**Surface energy and mean nearest-neighbour distance of films with (110) faces, calculated**

This memo covers 11 films with (110) faces. For each, surface energy and mean nearest-neighbour distance were calculated with EAM, using LAMMPS.

| crystal | crystal structure | film | surface energy (J/m²) | mean nearest-neighbour distance (Å) |
|---|---|---|---|---|
| Ta(110) | bcc | 11.7 Å | 1.966 | 2.7994 |
| AuW(110) | CsCl type | 4.5 Å | 0.956 | 2.7565 |
| Au(110) | fcc | 10.1 Å | 0.977 | 2.7455 |
| PdPt(110) | P4/mmm | 9.7 Å | 2.015 | 2.6870 |
| TaWMo(110) | Fmm2 | 5.3 Å | 2.610 | 2.6628 |
| CuAu(110) | P4/mmm | 6.2 Å | 1.407 | 2.6262 |
| Al2Cu(110) | Pmmm | 6.5 Å | 1.166 | 2.5930 |
| NiPd(110) | P4/mmm | 5.6 Å | 1.639 | 2.5827 |
| CoNiPd2(110) | Pmm2 | 6.4 Å | 1.591 | 2.5457 |
| Fe(110) | bcc | 7.9 Å | 1.651 | 2.4699 |
| Fe3Ni2(110) | C2/m | 3.7 Å | 1.808 | 2.4087 |

In this table the mean nearest-neighbour distance and the surface energy show no clear relation. The surface energy of TaWMo(110) is the highest in the set (2.610 J/m²). The surface energy of AuW(110) is the lowest (0.956 J/m²). Grouped by whether they contain gold: mean surface energy is 1.113 J/m² for the 3 that do and 1.806 J/m² for those that do not.